# Computed Drude plasma energy and transverse speed of sound for crystals that contain molybdenum

Listed here are 11 crystals that contain molybdenum together with their Drude plasma energy and transverse speed of sound, which were computed with PBEsol using the unnamed plane-wave code.

| crystal | structure | Drude plasma energy (eV) | transverse speed of sound (km/s) |
|---|---|---|---|
| MoP2 | C2/m | 2.55 | 4.55 |
| NbMo | CsCl type | 8.55 | 3.02 |
| WMoC | Pmn2_1 | 5.99 | 3.63 |
| NbMoSi | P3m1 | 5.99 | 2.47 |
| NbMo3 | Cmmm | 7.55 | 3.31 |
| Ta5Mo | Cmmm | 7.07 | 2.05 |
| TaWMoP3 | P-6 | 3.69 | 3.69 |
| WMoSi2Ge2 | Amm2 | 2.43 | 4.26 |
| W2MoC3 | P-6m2 | 3.64 | 4.55 |
| TaNbMo2 | Heusler | 8.25 | 2.72 |
| AlMo | Cmmm | 7.02 | 3.51 |

There is a general tendency for the Drude plasma energy to be lower in crystals whose transverse speed of sound is higher. The tendency does not hold for every pair. NbMo has the higher transverse speed of sound (3.02 km/s against 2.05 km/s for Ta5Mo), yet its Drude plasma energy of 8.55 eV is higher than that of Ta5Mo, at 7.07 eV. A mean transverse speed of sound of 4.03 km/s is found for the 4 crystals that contain tungsten, against 3.09 km/s for all other entries.